## Computed volume per atom, formation energy and density for a set of crystals of three elements

For 12 crystals of three elements we collect here the volume per atom, formation energy and density, obtained from calculations with PET-OMat-S+D3(BJ) in UPET. The mean atomic mass is included for reference. It comes from the formula, not from the calculations.

```
crystal,volume per atom (Å³),formation energy (eV/atom),density (g/cm³),mean atomic mass (u)
La3LuN4 (Pm-3m),17.1,-1.52,7.869,80.97
Y2GaN3 (R3),15.4,-1.23,5.210,48.26
KAgBr2 (Pmmn),28.9,-1.21,4.407,76.69
AlGa3S6 (R3),17.8,-0.77,3.991,42.85
Zn6SeS5 (P-62m),16.5,-0.56,5.283,52.63
WMo2Si6 (C222),13.1,-0.52,7.663,60.47
In3AsP2 (Imm2),26.5,-0.18,5.021,80.22
Hg4SeS3 (Pm),25.0,-0.17,8.129,122.19
CdHg2Te3 (Imm2),35.0,-0.17,7.079,149.40
Al2BAs3 (Imm2),19.5,-0.16,4.117,48.26
B3Sb2P (Cmc2_1),15.4,0.13,5.531,51.15
AlB3As4 (P-6m2),20.6,0.75,3.626,44.89
```

There is a general tendency for the mean atomic mass to be higher where the density is higher. A counterexample is provided by B3Sb2P and KAgBr2. With a density of 5.531 g/cm³, B3Sb2P lies above KAgBr2 at 4.407 g/cm³, but its mean atomic mass, at 51.15 u, is lower than the 76.69 u found for KAgBr2.

The atoms of KAgBr2 are heavier than those of B3Sb2P, yet KAgBr2 is the less dense crystal. This is because each atom of KAgBr2 occupies 28.9 Å³, while in B3Sb2P it occupies 15.4 Å³. Of the crystals in the table, Hg4SeS3 has the highest density, at 8.129 g/cm³, and AlB3As4 the lowest, at 3.626 g/cm³. Averaged over the 3 crystals that contain aluminium, the density is 3.911 g/cm³, compared with 6.244 g/cm³ for the remaining ones.